This table gives formation energy and volume per atom for 8 crystals of space group Cmmm. None of these values are measured. They come from PBE calculations carried out in VASP. Unlike the other columns, the mean atomic mass follows from the chemical formula and needs no calculation.

```json
[
  {"crystal": "Hg4Te3S", "formation energy (eV/atom)": 0.15, "mean atomic mass (u)": 152.2, "volume per atom (Å³)": 28.99},
  {"crystal": "MgAu3", "formation energy (eV/atom)": -0.40, "mean atomic mass (u)": 153.8, "volume per atom (Å³)": 17.73},
  {"crystal": "Sm2Dy2Mn13C4", "formation energy (eV/atom)": 0.07, "mean atomic mass (u)": 66.1, "volume per atom (Å³)": 14.41},
  {"crystal": "TaV3C4", "formation energy (eV/atom)": -0.50, "mean atomic mass (u)": 47.7, "volume per atom (Å³)": 9.62},
  {"crystal": "TaBiN2Cl2", "formation energy (eV/atom)": -0.41, "mean atomic mass (u)": 81.5, "volume per atom (Å³)": 19.22},
  {"crystal": "Nb7Mn3Si8", "formation energy (eV/atom)": -0.42, "mean atomic mass (u)": 57.8, "volume per atom (Å³)": 15.07},
  {"crystal": "TaNb3C4", "formation energy (eV/atom)": -0.63, "mean atomic mass (u)": 63.5, "volume per atom (Å³)": 11.25},
  {"crystal": "ZrTaMo", "formation energy (eV/atom)": 0.08, "mean atomic mass (u)": 122.7, "volume per atom (Å³)": 18.82}
]
```

Crystals with a higher formation energy mostly have a larger volume per atom as well, though this is a tendency and not a strict rule. The trend does not hold for Sm2Dy2Mn13C4 and TaBiN2Cl2. The formation energy is 0.07 eV/atom for Sm2Dy2Mn13C4 and -0.41 eV/atom for TaBiN2Cl2, while the volume per atom is 14.41 Å³ and 19.22 Å³ respectively, so the volume per atom of Sm2Dy2Mn13C4 is smaller. Looking at the formation energy column, the largest value is 0.15 eV/atom for Hg4Te3S and the smallest is -0.63 eV/atom for TaNb3C4.